## A comparison of crystals that contain sulfur by band gap and effective electron mass

This table contains 19 crystals that contain sulfur together with their band gap and effective electron mass. None of the values were taken from elsewhere, since I calculated all of them with LDA in GPAW. The atomic positions and cell shapes come from a relaxation that I had done before with r2SCAN.

| crystal | structure | band gap (eV) | electron mass (mₑ) |
|---|---|---|---|
| Ge3Sb2Te3S3 | Cm | 0.36 | 0.172 |
| ZnCd2SeS2 | Imm2 | 0.82 | 0.088 |
| Ga2CdS4 | Ama2 | 0.82 | 0.207 |
| ZnIn4CdS8 | F-43m | 0.88 | 0.096 |
| MnCdS2 | Cm | 0.94 | 0.215 |
| ZnCd3S4 | Pm | 0.98 | 0.113 |
| Pb4Se3S | P-6m2 | 1.00 | 0.237 |
| LuAlGa2S6 | R3 | 1.08 | 0.187 |
| AlGaIn2S6 | P1 | 1.25 | 0.241 |
| MgCd2SeS2 | Imm2 | 1.29 | 0.139 |
| Sn2TeS3 | C2 | 1.34 | 0.324 |
| SnSeS | Cc | 1.34 | 0.252 |
| In2TeS2 | I4_1md | 1.34 | 0.205 |
| Sn4TeSeS6 | C2 | 1.37 | 0.319 |
| Zn2CdS3 | Cmc2_1 | 1.52 | 0.143 |
| Sn2SeS3 | C2 | 1.61 | 0.309 |
| LiInS2 | I-42d | 2.01 | 0.276 |
| LiMg2InS4 | I-42m | 2.48 | 0.284 |
| Na2H6SeSO10 | P1 | 4.03 | 0.785 |

Crystals with a larger band gap mostly have a larger effective electron mass as well, though this is a tendency and not a strict rule. I noticed at least one case that does not fit. With 1.52 eV, the band gap of Zn2CdS3 is larger than the 1.00 eV of Pb4Se3S, but the effective electron mass of Zn2CdS3 is smaller, at 0.143 mₑ against 0.237 mₑ. The comparison of MgCd2SeS2 with Ga2CdS4 breaks the tendency too: MgCd2SeS2 has a larger band gap, 1.29 eV rather than 0.82 eV, but an effective electron mass that is smaller, 0.139 mₑ rather than 0.207 mₑ. The 4 crystals that contain zinc have a mean effective electron mass of 0.110 mₑ, while the others have a mean of 0.277 mₑ.

Whether all of these crystals can be made is not something calculations of this kind can show, and some are known only on paper.